Calculated maximum shift of a host atom, gap between filled and empty levels, defect formation energy and maximum atomic spin moment for point defects in crystals that contain sulfur

Below are 7 point defects in crystals that contain sulfur. For each, the table gives maximum shift of a host atom, gap between filled and empty levels, defect formation energy and maximum atomic spin moment as calculated with PBE in Quantum ESPRESSO 7.5.

```
crystal  crystal structure                                      defect  max. shift of a host atom (Å)  gap between filled and empty levels (eV)  defect formation energy (eV)  max. spin moment of an atom (μB)
LiCrSeS                R3m           Li interstitial, cell of 29 atoms                           0.43                                     0.000                        -0.062                               2.9
Li8SeS3              Pm-3m         Li-on-Se antisite, cell of 48 atoms                           0.14                                     0.000                         6.473                               0.1
LiAlS2                P3m1                Li vacancy, cell of 35 atoms                           0.20                                     0.000                         3.239                               0.1
PbS              rock salt          S-on-Pb antisite, cell of 32 atoms                           0.30                                     0.000                         1.819                               0.4
NaCrSeS                R3m                Na vacancy, cell of 27 atoms                           0.08                                     0.000                         1.965                               2.7
Ni3SO6                  R3  Ni vacancy (site 1 of 3), cell of 39 atoms                           0.38                                     0.282                         1.211                               1.4
Na2SO4                Fddd                 S vacancy, cell of 27 atoms                           0.20                                     1.904                        13.439                               1.3
```

For maximum shift of a host atom, the top value is 0.43 Å, for the Li interstitial in LiCrSeS. The bottom value is 0.08 Å, for the Na vacancy in NaCrSeS. The defect formation energy mostly runs against the maximum shift of a host atom. A larger maximum shift of a host atom tends to mean a lower defect formation energy. Compare the S vacancy in Na2SO4 with the Na vacancy in NaCrSeS. The S vacancy in Na2SO4 has the larger maximum shift of a host atom (0.20 Å against 0.08 Å), but its defect formation energy is higher (13.439 eV against 1.965 eV). Defects: neutral. Reference for exchanged atoms: the pure elements.